Calculations with PET-OMAD-S, carried out in UPET 0.3.1, gave the volume per atom, shear modulus and density of 9 crystals of space group Pm-3m shown in the table. The mean atomic mass in the table was obtained from the chemical formula and was not a result of the calculations.

<table>
<tr><th>crystal</th><th>mean atomic mass (u)</th><th>volume per atom (Å³)</th><th>shear modulus (GPa)</th><th>density (g/cm³)</th></tr>
<tr><td>Rb4IF3</td><td>66</td><td>32.424</td><td>9.7</td><td>3.4</td></tr>
<tr><td>K4HCl3</td><td>33</td><td>29.253</td><td>10.3</td><td>1.9</td></tr>
<tr><td>K4Cl3F</td><td>35</td><td>28.207</td><td>11.1</td><td>2.1</td></tr>
<tr><td>Te3Se5</td><td>97</td><td>25.027</td><td>19.8</td><td>6.4</td></tr>
<tr><td>Na4HCl3</td><td>25</td><td>20.897</td><td>15.8</td><td>2.0</td></tr>
<tr><td>Lu4SeS3</td><td>109</td><td>19.717</td><td>17.2</td><td>9.2</td></tr>
<tr><td>Na8SO3</td><td>22</td><td>16.323</td><td>23.8</td><td>2.2</td></tr>
<tr><td>Li4HCl3</td><td>17</td><td>15.027</td><td>24.0</td><td>1.9</td></tr>
<tr><td>Ta3WC4</td><td>97</td><td>10.774</td><td>150.3</td><td>14.9</td></tr>
</table>

The shear modulus tended to be lower where the volume per atom was larger, with some exceptions. For Te3Se5 and Na4HCl3, the relation was reversed: Te3Se5 had the larger volume per atom (25.027 Å³, compared with 20.897 Å³), yet its shear modulus (19.8 GPa) was higher than that of Na4HCl3 (15.8 GPa). Of the crystals in the table, Ta3WC4 had the highest shear modulus (150.3 GPa) and Rb4IF3 the lowest shear modulus (9.7 GPa).